For 6 crystals that contain selenium we calculated the bulk modulus and longitudinal speed of sound with PET-OMat-S in UPET, and the results are in the table below.

```
crystal              bulk modulus (GPa)  longitudinal speed of sound (km/s)
Ge5SnTe4Se2 (Cm)                     30                                3.06
NaLiCu2Se2 (P4mm)                    31                                3.30
Cd2Hg2TeSeS2 (Amm2)                  43                                3.15
MgZn2CdSe4 (P-42m)                   50                                4.09
Al2Se3 (Immm)                        50                                4.62
FeCo8Se3S5 (I4mm)                   122                                5.47
```

FeCo8Se3S5 comes out with the highest longitudinal speed of sound, at 5.47 km/s, while Ge5SnTe4Se2 has the lowest longitudinal speed of sound, at 3.06 km/s. On the whole, the bulk modulus and the longitudinal speed of sound go up together: a higher bulk modulus tends to come with a higher longitudinal speed of sound. Cd2Hg2TeSeS2 and NaLiCu2Se2 go the other way. Although the bulk modulus of Cd2Hg2TeSeS2 (43 GPa) is higher than that of NaLiCu2Se2 (31 GPa), the longitudinal speed of sound of Cd2Hg2TeSeS2 (3.15 km/s) is lower than that of NaLiCu2Se2 (3.30 km/s).